Below are band gaps for 17 crystals that contain phosphorus, as obtained from calculations with HSE06 in PySCF. All structures were first relaxed with r2SCAN and then used as input. Mean atomic mass is given for reference and is fixed by the formula of each crystal.

| crystal | structure | band gap (eV) | mean atomic mass (u) |
|---|---|---|---|
| TiPN3 | Amm2 | 1.56 | 24.17 |
| K3P | P6_3/mmc | 0.95 | 37.07 |
| Al4As3P | Amm2 | 2.07 | 45.46 |
| Ga2AsP | P-4m2 | 1.81 | 61.34 |
| GaInP2 | P-4m2 | 1.64 | 61.62 |
| AlInAsP | Pmm2 | 1.76 | 61.92 |
| KSnP | P6_3mc | 1.46 | 62.93 |
| InCdPS | R3m | 1.38 | 72.57 |
| InP | wurtzite | 1.28 | 72.90 |
| TaNb3P4 | Cm | 0.00 | 72.95 |
| AlInSbP | R3m | 0.69 | 73.63 |
| Cd2Sn2AsP3 | C2 | 0.82 | 78.76 |
| In2AsP | R3m | 0.56 | 83.88 |
| In2AsP | P-4m2 | 0.63 | 83.88 |
| SiSnPb2P4 | I-4 | 0.42 | 85.64 |
| In4As3P | P-43m | 0.43 | 89.38 |
| In4SbAsP2 | Pmm2 | 0.30 | 89.74 |

Of all entries, Al4As3P shows the largest band gap (2.07 eV) and TaNb3P4 the smallest (0.00 eV). A larger band gap mostly goes with a lower mean atomic mass in this table. AlInAsP and K3P do not follow this tendency. AlInAsP has the larger band gap (1.76 eV against 0.95 eV), but its mean atomic mass is higher (61.92 u against 37.07 u). Mean band gap: 1.51 eV for the 3 crystals that contain aluminium, 0.95 eV for the remaining ones.